Density and minimum direct gap of crystals of three elements

The table lists the density and minimum direct gap of 12 crystals of three elements, calculated with PBEsol in the unnamed plane-wave code.

| crystal | structure | density (g/cm³) | minimum direct gap (eV) |
|---|---|---|---|
| CaSnF6 | Fm-3m | 3.03 | 5.648 |
| Na2TiO3 | C2/c | 3.60 | 3.425 |
| CsAs4F13 | I-4 | 3.68 | 5.471 |
| Cs5RbF6 | P-3m1 | 4.66 | 5.735 |
| ZrGeO3 | P4mm | 5.10 | 2.220 |
| YCu3S3 | R-3 | 5.29 | 1.349 |
| BaSr3O4 | Pm-3m | 5.39 | 2.321 |
| Sc3Ga2N5 | Immm | 5.46 | 1.025 |
| TeSO6 | R-3 | 5.53 | 1.499 |
| Zn2SnO4 | Imma | 6.42 | 0.920 |
| SiSn3O8 | C2/m | 6.46 | 1.311 |
| BaW2Se6 | C2/m | 6.57 | 0.442 |

For the density, the extremes are BaW2Se6 at 6.57 g/cm³ and CaSnF6 at 3.03 g/cm³. In most cases, a crystal with a larger minimum direct gap has a lower density. Compare Cs5RbF6 with Na2TiO3. The minimum direct gap of Cs5RbF6 is larger (5.735 eV against 3.425 eV), while its density is higher (4.66 g/cm³ against 3.60 g/cm³). A mean density of 3.79 g/cm³ is found for the 3 crystals that contain fluorine, and one of 5.54 g/cm³ for the others. The minimum direct gap of CaSnF6 (5.648 eV) is close to that of Cs5RbF6 (5.735 eV). Their density, however, differs clearly: 3.03 g/cm³ for CaSnF6, 4.66 g/cm³ for Cs5RbF6.